### Table of elastic constant C33 and elastic constant C12 for crystals of two elements

With PET-OMat-S in UPET, we calculate the elastic constant C33 and elastic constant C12 of 9 crystals of two elements and list them below.

| crystal | C33 (GPa) | C12 (GPa) |
|---|---|---|
| Li2Zn (P6/mmm) | 82.23 | 17.57 |
| AlCd3 (P-6m2) | 57.45 | 43.72 |
| TiO2 (P3_121) | 102.55 | 55.80 |
| ThPb2 (P4/nmm) | 115.67 | 70.38 |
| Cd2Bi (P6/mmm) | 119.37 | 71.34 |
| Hf3Ni4 (R-3) | 241.87 | 134.82 |
| Pt4W (I4/m) | 353.41 | 190.66 |
| NiMo (P4/nmm) | 368.54 | 225.29 |
| CrP2 (P6/mmm) | 147.70 | 240.42 |

Crystals with a higher elastic constant C12 mostly have a higher elastic constant C33 as well. The tendency fails for CrP2 against Pt4W: the elastic constant C12 of CrP2 is higher (240.42 GPa versus 190.66 GPa), and still its elastic constant C33 is lower (147.70 GPa versus 353.41 GPa). NiMo has the highest elastic constant C33 in the table, 368.54 GPa, and AlCd3 has the lowest elastic constant C33, 57.45 GPa.